This table gives calculated density and volume per atom for 14 crystals of space group Immm. The method is LDA, and the calculations were done in VASP 6.6.1. Unlike the other columns, the mean atomic mass needs no calculation. The formula fixes it. Volumes calculated with LDA tend to be slightly smaller than measured ones. Densities therefore come out slightly too high.

```
crystal,density (g/cm³),volume per atom (Å³),mean atomic mass (u)
AlO,2.9,12.3,21.49
CaMg4O5,3.6,9.9,21.73
HfSi3O8,6.1,8.9,32.56
Sc4InN5,5.4,11.2,36.47
HfTiGe2O8,6.8,10.2,41.63
Zr2GeSnO8,6.0,11.6,41.81
CoPd2Si6,5.7,14.4,48.92
Nb2NiSi2,7.2,13.8,60.14
NiIr2Si6,7.9,14.3,67.96
CoPt2Si6,7.8,14.5,68.62
As4Te3S3,5.9,21.8,77.87
VMo3,9.7,14.5,84.70
Sb4Te3S3,6.3,25.6,96.60
Bi4Te3S3,8.0,27.4,131.49
```

Among these crystals, Bi4Te3S3 has the largest volume per atom (27.4 Å³) and HfSi3O8 the smallest volume per atom (8.9 Å³). In most pairs of crystals, the one with the higher mean atomic mass also has the larger volume per atom. HfTiGe2O8 and AlO go against this. Although HfTiGe2O8 has the higher mean atomic mass of the two (41.63 u and 21.49 u), its volume per atom of 10.2 Å³ is smaller than the 12.3 Å³ of AlO. Down the group, the volume per atom rises at each step: As4Te3S3 21.8 Å³, Sb4Te3S3 25.6 Å³, Bi4Te3S3 27.4 Å³.